The values in the table are computed ones: the mean nearest-neighbour distance and density of 13 crystals that contain tantalum, from PBE runs in VASP 6.6.1. Unlike the other columns, the mean atomic mass needs no calculation. It follows from the formula.

```
crystal	structure	mean nearest-neighbour distance (Å)	mean atomic mass (u)	density (g/cm³)
TaSi4C5	Cm	1.92	35	5.2
Na4TaSb3O12	P-1	2.07	42	5.8
TiTaAl9Ni	Fmm2	2.69	44	4.7
LaMg2TaO6	R-3	2.06	46	5.9
TaV2CN2	P3m1	2.11	54	9.2
Ba2TaPO6	P4/mmm	2.17	58	7.0
TaSiC2	P3m1	1.97	58	7.8
TaNb2C3	P-3m1	2.23	67	9.9
TaNbC2	P-6	2.17	74	10.1
TaMoN2	C2/m	2.19	76	12.0
HfTaSi4	F222	2.59	79	8.5
TaNbRu2	Pmmm	2.75	119	12.4
TaRu3	R-3m	2.70	121	13.6
```

- A higher density is usually found in the crystals with a higher mean atomic mass, although not in every case.
- The tendency does not hold for HfTaSi4 and TaNb2C3. The mean atomic mass of HfTaSi4 is higher, 79 u compared with 67 u, but its density, 8.5 g/cm³, is lower than that of TaNb2C3, 9.9 g/cm³.
- The atoms of HfTaSi4 occupy 15.36 Å³ each on average, against 11.25 Å³ for TaNb2C3. That extra room is enough to make HfTaSi4 less dense, despite its heavier atoms.

Measured volumes are usually slightly smaller than those from PBE, and measured densities correspondingly slightly higher.